I ran PBEsol calculations in the unnamed code on 9 crystals that contain niobium to get their mean nearest-neighbour distance and density. The table gives the results.

| crystal | structure | mean nearest-neighbour distance (Å) | density (g/cm³) |
|---|---|---|---|
| NbAl2Ru3 | P4/mmm | 2.6185 | 8.9 |
| Nb2VCN2 | P-6m2 | 2.1502 | 7.6 |
| TaNbN2 | Pmma | 2.1919 | 12.0 |
| Nb3Os | Pm-3n | 2.6309 | 11.7 |
| ZrNbMo2 | P2/m | 2.7412 | 9.2 |
| Li2NbBiO6 | P4/m | 2.0674 | 5.7 |
| NbC | P6_3mc | 2.0682 | 6.3 |
| NbPS | Immm | 2.4527 | 5.5 |
| NaNbO3 | R3c | 1.9954 | 4.6 |

The largest mean nearest-neighbour distance here belongs to ZrNbMo2, at 2.7412 Å. At the other end is NaNbO3, with 1.9954 Å. As a rule, a larger mean nearest-neighbour distance goes with a higher density in this table.

An exception I find is NbAl2Ru3, whose mean nearest-neighbour distance (2.6185 Å) is larger than that of TaNbN2 (2.1919 Å) while its density (8.9 g/cm³) is lower than that of TaNbN2 (12.0 g/cm³). A further exception appears when I compare NbPS with Nb2VCN2. NbPS has the larger mean nearest-neighbour distance of the two, 2.4527 Å against 2.1502 Å, yet the density of NbPS is lower, with 5.5 g/cm³ against 7.6 g/cm³ for Nb2VCN2.